# Density and volume per atom, computed for crystals of space group Imm2

The following table gives density and volume per atom for 11 crystals of space group Imm2, as calculated by UPET at the PET-OMAD-S+D3(BJ) level. Unlike the other columns, mean atomic mass does not come from the calculations but from the formula.

```
crystal     mean atomic mass (u)  density (g/cm³)  volume per atom (Å³)
In3As2P                     87.5              5.5                  26.4
Al2BP3                      26.3              2.6                  16.7
Ta3N5                       76.6             11.5                  11.1
GaIn2As3                    87.4              5.7                  25.5
Hf3Si3N8                    52.3              8.0                  10.8
Sc2GeTe3Se                  89.2              5.8                  25.4
ScAlB10N12                  14.5              2.6                   9.2
Ga2InSbAs2                  87.6              5.7                  25.5
AlIn2Sb2As                  95.8              5.4                  29.3
Ga2InAs2P                   72.5              5.3                  22.9
AgNO2                       38.5              5.1                  12.5
```

Among the crystals listed, volume per atom is largest for AlIn2Sb2As and smallest for ScAlB10N12, with 29.3 Å³ and 9.2 Å³ respectively. A larger volume per atom mostly goes with a higher mean atomic mass.

In3As2P departs from the tendency relative to Sc2GeTe3Se: volume per atom 26.4 Å³ against 25.4 Å³, mean atomic mass 87.5 u against 89.2 u. Its mean atomic mass is thus lower although its volume per atom is larger. Crystals that contain nitrogen (4 entries) have a mean volume per atom of 10.9 Å³, the others one of 24.5 Å³.